# Calculated surface energy and work function of films with (11-20) faces

For 10 films with (11-20) faces, the surface energy and work function were calculated in SIESTA with PBE, and the table collects the results.

| crystal | crystal structure | film | surface energy (J/m²) | work function (eV) |
|---|---|---|---|---|
| LaY(11-20) | R3m | 5.5 Å | 1.1 | 1.99 |
| NaFeO2(11-20) | R-3m | 4.6 Å | 0.9 | 3.11 |
| NbAl(11-20) | WC type | 8.8 Å | 1.9 | 3.47 |
| TiIn(11-20) | WC type | 4.6 Å | 1.0 | 3.60 |
| YAuGe(11-20) | P6_3mc | 4.5 Å | 1.2 | 3.86 |
| Al4NiCu2(11-20) | R3m | 4.1 Å | 1.4 | 3.95 |
| TaVC2(11-20) | R-3m | 6.2 Å | 3.3 | 4.02 |
| CoRh(11-20) | R-3m | 4.0 Å | 2.4 | 4.02 |
| In2Bi(11-20) | P6_3/mmc | 5.5 Å | 0.3 | 4.09 |
| GaAs(11-20) | NiAs type | 7.5 Å | 0.2 | 5.16 |

Of all entries, the surface energy was highest for TaVC2(11-20) (3.3 J/m²) and lowest for GaAs(11-20) (0.2 J/m²). The values showed no evident connection between surface energy and work function.